Calculated density and mean nearest-neighbour distance for crystals that contain carbon

For 14 crystals that contain carbon, the density and mean nearest-neighbour distance below were calculated with r2SCAN in the unnamed code. The mean atomic mass is not a calculated result but follows from the formula.

| crystal | structure | mean atomic mass (u) | density (g/cm³) | mean nearest-neighbour distance (Å) |
|---|---|---|---|---|
| K4ZrCO6 | Imm2 | 29.64 | 2.779 | 1.947 |
| Ti3VC4 | I4/mmm | 30.32 | 5.143 | 2.129 |
| Cu2AgC3S3N3 | Cm | 34.10 | 3.041 | 1.494 |
| MoSiC2 | P3m1 | 37.01 | 5.325 | 1.932 |
| NbVCO | P3m1 | 42.96 | 7.097 | 2.120 |
| CdHgC2N4 | R-3m | 49.13 | 5.976 | 1.522 |
| ZrMoC2 | P3m1 | 52.80 | 6.611 | 2.122 |
| HfSiC2 | P3m1 | 57.65 | 7.307 | 1.970 |
| SrNb2C2 | P2/m | 59.49 | 5.614 | 2.217 |
| HfNbCN | P4/mmm | 74.35 | 10.772 | 2.246 |
| TaNbC2 | P4/mmm | 74.47 | 11.065 | 2.236 |
| HfNbC | Cm | 94.47 | 10.390 | 2.209 |
| Hf3WC4 | P4/mmm | 95.92 | 13.442 | 2.237 |
| Hf2CO | P-3m1 | 96.25 | 13.118 | 2.271 |

The mean nearest-neighbour distance tends to be larger where the mean atomic mass is higher. Compare CdHgC2N4 and Ti3VC4: the mean atomic mass is 49.13 u against 30.32 u, the mean nearest-neighbour distance 1.522 Å against 2.129 Å, so CdHgC2N4 combines a higher mean atomic mass with a mean nearest-neighbour distance that is smaller. Another pair runs against the tendency: Cu2AgC3S3N3 has the higher mean atomic mass (34.10 u, against 29.64 u for K4ZrCO6) but the smaller mean nearest-neighbour distance (1.494 Å, against 1.947 Å).